Crystals that contain tungsten and their density of states near the Fermi level and density

Below are density of states near the Fermi level and density of 21 crystals that contain tungsten, calculated with PBEsol using SIESTA.

\begin{tabular}{lrrr}
\hline
crystal & structure & DOS within 0.2 eV of the Fermi level (states/eV per atom) & density (g/cm³) \\
\hline
Ni8W & I4/mmm & 1.2 & 11.179 \\
PtRu2W & Amm2 & 0.8 & 16.815 \\
W3Mo4 & R3m & 0.8 & 13.909 \\
Ba2NiWSe6 & Fm-3m & 0.7 & 6.756 \\
AlWMo2 & P2/m & 0.7 & 10.912 \\
AlWN2 & P3m1 & 0.7 & 8.942 \\
TiTaAl5W & P4/mmm & 0.6 & 7.234 \\
W3Mo5 & C2 & 0.6 & 13.766 \\
CrWB2 & Amm2 & 0.6 & 11.486 \\
ZrTi2WN4 & P-3m1 & 0.5 & 8.574 \\
NbWMo2 & Heusler & 0.5 & 12.201 \\
AlCo2W & P4/mmm & 0.5 & 11.390 \\
TiWN & P3m1 & 0.4 & 11.351 \\
NbW3 & P2/m & 0.4 & 16.613 \\
WGe2 & I4/mmm & 0.3 & 12.057 \\
WGe & WC type & 0.3 & 13.477 \\
NaCrWS4 & P2/m & 0.3 & 4.773 \\
TaW2Si6 & Fmmm & 0.3 & 9.619 \\
ZrWN2 & P-6m2 & 0.2 & 11.407 \\
W2MoSi4Ge2 & C2/m & 0.1 & 9.548 \\
WMoSi4 & Cmmm & 0.1 & 8.114 \\
\hline
\end{tabular}

No clear trend links density of states near the Fermi level to density in this set. PtRu2W and NaCrWS4 mark the two ends of the range in density, with 16.815 g/cm³ and 4.773 g/cm³.